Using PET-OMat-S in UPET, we computed the defect formation energy, outward shift of the neighbours and maximum shift of a host atom of 6 tantalum vacancies in crystals that contain vanadium. The table summarizes what came out.

\begin{tabular}{lrrrrr}
\hline
crystal & crystal structure & defect & defect formation energy (eV) & mean outward shift of neighbours (Å) & max. shift of a host atom (Å) \\
\hline
TaV2 & cubic Laves & Ta vacancy, cell of 23 atoms & 5.168 & 0.0 & 0.1 \\
Ta2V3Mn & R-3m & Ta vacancy, cell of 23 atoms & 4.778 & 0.0 & 0.1 \\
TaNbVC3 & C2/m & Ta vacancy, cell of 23 atoms & 4.384 & 0.0 & 0.1 \\
Ta2VOs & Heusler & Ta vacancy, cell of 31 atoms & 3.935 & 0.0 & 0.1 \\
TaVC2 & R-3m & Ta vacancy, cell of 27 atoms & 3.795 & 0.0 & 0.1 \\
Ti2TaVSi4 & Pmm2 & Ta vacancy, cell of 31 atoms & 1.555 & 0.0 & 0.6 \\
\hline
\end{tabular}

Sorting by defect formation energy and by maximum shift of a host atom gives broadly opposite orders, since crystals with a higher defect formation energy tend to have a smaller maximum shift of a host atom. Of the crystals listed, the Ta vacancy in TaV2 has the highest defect formation energy (5.168 eV) and the Ta vacancy in Ti2TaVSi4 has the lowest defect formation energy (1.555 eV). We consider neutral defects only, and the energies assume atoms are exchanged with the pure elements.